## Table of mean nearest-neighbour distance and lattice parameter c for crystals of space group P-6 that contain nitrogen

Listed below are 11 crystals of space group P-6 that contain nitrogen with their mean nearest-neighbour distance and lattice parameter c, all calculated in SIESTA with LDA.

```
crystal	mean nearest-neighbour distance (Å)	c (Å)
ZrTa2Nb2MoN6	2.0609	5.78
Ta2Nb2RuMoN6	2.0410	5.77
HfWN2	2.0730	5.76
TaNbN2	2.0737	5.74
TiTa2Nb2MoN6	2.0456	5.68
Ta2Nb2VMoN6	2.0397	5.66
TaVN2	1.9892	5.54
Na3Ga2Tl3N6	2.0506	4.67
Na3Ga2In3N6	2.0199	4.51
Na3Sc3Ga2N6	2.0078	4.47
Na3Al3Ga2N6	1.9300	4.20
```

Crystals with a larger lattice parameter c tend to have a larger mean nearest-neighbour distance, though not in every case. Compared with TaNbN2, ZrTa2Nb2MoN6 has the larger lattice parameter c (5.78 Å against 5.74 Å) and still the smaller mean nearest-neighbour distance (2.0609 Å against 2.0737 Å). Of the crystals listed, ZrTa2Nb2MoN6 has the largest lattice parameter c, at 5.78 Å, and Na3Al3Ga2N6 the smallest, at 4.20 Å.